**Calculated c-axis product of resistivity and mean free path, maximum zone-centre phonon frequency without LO shift and c-axis Drude plasma energy across crystals of space group P3m1 that contain nitrogen**

For 15 crystals of space group P3m1 that contain nitrogen, we calculated c-axis product of resistivity and mean free path, maximum zone-centre phonon frequency without LO shift and c-axis Drude plasma energy with PBEsol as implemented in the unnamed plane-wave code, and the results are collected below.

| crystal | c-axis product of resistivity and mean free path (×10⁻¹⁶ Ω m²) | max. phonon at Γ, no LO shift (cm⁻¹) | c-axis Drude plasma energy (eV) |
|---|---|---|---|
| ZrHfCN | 8.159 | 699.0 | 5.612 |
| NbGaN2 | 14.959 | 598.8 | 3.844 |
| WMoN2 | 6.921 | 738.8 | 6.266 |
| ZrHf2C2N | 22.019 | 652.0 | 4.473 |
| RuWN2 | 9.277 | 730.0 | 5.061 |
| AlWN2 | 7.671 | 768.7 | 3.912 |
| HfTi2CN2 | 10.542 | 648.2 | 5.595 |
| NbMoN | 6.233 | 494.3 | 7.001 |
| HfWN | 12.455 | 577.1 | 5.464 |
| Ga2InAsN2 | 146.610 | 598.4 | 1.336 |
| TiWN | 9.511 | 612.1 | 5.711 |
| VWCN | 34.775 | 731.5 | 2.018 |
| HfNbN | 26.668 | 537.3 | 2.925 |
| Ta2WCN2 | 118.662 | 720.7 | 1.115 |
| ZrMo2CN2 | 20.678 | 659.8 | 3.233 |

In this table, the maximum zone-centre phonon frequency without LO shift and the c-axis product of resistivity and mean free path show no clear relation to each other. A word of caution: some of these crystals exist only on paper. Calculations of this kind don't show whether all of them can be made.